Exercise: volume per atom and density for a set of crystals with the fcc structure

For this exercise, the volume per atom and density of 9 crystals with the fcc structure were calculated with PBE+SOC, using VASP, and collected in the table below.

| crystal | volume per atom (Å³) | density (g/cm³) |
|---|---|---|
| Ru | 13.83 | 12.132 |
| Pd | 15.31 | 11.539 |
| Pt | 15.68 | 20.663 |
| Ta | 18.80 | 15.982 |
| As | 19.35 | 6.429 |
| Pb | 32.05 | 10.734 |
| Y | 32.35 | 4.564 |
| K | 74.25 | 0.874 |
| Rb | 92.04 | 1.542 |

On the whole, the density was lower where the volume per atom was larger. Comparing Pt with Ru gave a counterexample. The volume per atom of Pt, 15.68 Å³, was larger than that of Ru, 13.83 Å³, whereas its density, 20.663 g/cm³, was higher than the 12.132 g/cm³ found for Ru.

The crystal Pt was the denser of the two, although its volume per atom was larger than that of Ru. The reason was that its atoms were heavier on average: 195.1 u against 101.1 u. Since density is the mean atomic mass divided by the volume per atom, the heavier atoms more than made up for the extra volume. At one end of the range stood Rb, with a volume per atom of 92.04 Å³, the largest volume per atom in the table. At the other end stood Ru, with 13.83 Å³.